The table lists the volume per atom and net spin moment per atom of 17 crystals of space group P-43m, calculated with PBE in VASP.

| crystal | volume per atom (Å³) | net moment per atom (μB) |
|---|---|---|
| InCoF4 | 17.78 | 0.4 |
| MnHgPb | 24.54 | 1.4 |
| VZnFeCo | 11.63 | 0.0 |
| MgVGa2 | 17.75 | 0.8 |
| V4Ni4Si3Pb | 14.77 | 0.3 |
| Li8MgMn3Ni4 | 13.35 | 0.8 |
| V4Co3Ni5Sn4 | 13.66 | 0.0 |
| Li2InNi | 15.35 | 0.0 |
| Rb4MoS4 | 34.34 | 0.2 |
| CdNiAg3Se4 | 25.37 | 0.1 |
| Fe4C | 11.32 | 1.7 |
| MnInF4 | 18.94 | 0.7 |
| CrGaCoRu | 12.65 | 0.5 |
| VMn3Fe4Co4Si4 | 11.06 | 0.9 |
| VMnGaCo | 11.89 | 0.0 |
| Fe4As | 15.24 | 1.8 |
| VMnGaNi | 12.07 | 0.0 |

Comparing the volume per atom with the net spin moment per atom across the table reveals no clear pattern. With a volume per atom of 15.35 Å³, Li2InNi is very close to Fe4As (15.24 Å³), but its net spin moment per atom of 0.0 μB differs clearly from the 1.8 μB of Fe4As. Grouping the crystals shows that the 4 which contain iron reach a mean net spin moment per atom of 1.1 μB, against 0.4 μB for the others. The densities from PBE are usually slightly too low, because the volumes it gives are slightly larger than measured.